### Crystals of space group R3m: calculated maximum atomic spin moments

For 9 crystals of space group R3m, the maximum atomic spin moments were computed with r2SCAN. The program used was VASP. The table summarises the results. The geometry of each crystal was fixed in advance by a relaxation with PBEsol. Only the mean atomic mass is not a calculated quantity here, as it follows from the formula.

| crystal | max. spin moment of an atom (μB) | mean atomic mass (u) |
|---|---|---|
| HfVSiC | 0.74 | 67.4 |
| LiNi3AgSbO8 | 1.02 | 38.6 |
| CdCoTe2 | 2.13 | 106.6 |
| TiCrCoNiSb2 | 3.36 | 76.8 |
| CrAgTeSe | 3.43 | 91.6 |
| ScFeSb2O6 | 4.11 | 44.0 |
| MnCd4Se5 | 4.43 | 89.9 |
| SrEuAsI | 6.55 | 110.4 |
| GdGa3B3 | 6.78 | 57.0 |

Among these crystals, the maximum atomic spin moment is largest for GdGa3B3 and smallest for HfVSiC, with values of 6.78 μB and 0.74 μB respectively. For the crystals listed, maximum atomic spin moment and mean atomic mass appear to be unrelated.